Band gaps of crystals of space group Pmn2_1 that contain oxygen

For 11 crystals of space group Pmn2_1 that contain oxygen I computed band gaps at the LDA level in GPAW. The table gives the values. For the structures, I used those obtained earlier by relaxation with PBEsol. I derived the mean atomic mass from each formula. It is not a calculated result.

```
crystal,mean atomic mass (u),band gap (eV)
TiVO4,27.13,0.0
MgZnO2,30.42,1.8
Li3PO4,14.47,6.0
HfVO4,48.90,0.0
Li3AsO4,19.97,4.4
AlHO2,15.00,6.0
Li3BiO4,36.72,1.3
Li3VO4,16.97,4.0
MoGeO5,35.51,0.0
Li3SbO4,25.82,2.7
ScHO2,19.49,4.3
```

As a rule, the band gap is smaller where the mean atomic mass is higher, though not in every case. This does not hold for Li3AsO4 and Li3VO4. Although Li3AsO4 has the higher mean atomic mass (19.97 u against 16.97 u), its band gap of 4.4 eV is larger than that of Li3VO4, 4.0 eV. Down the group, the band gap drops from one member to the next: Li3PO4 6.0 eV, Li3AsO4 4.4 eV, Li3SbO4 2.7 eV, Li3BiO4 1.3 eV.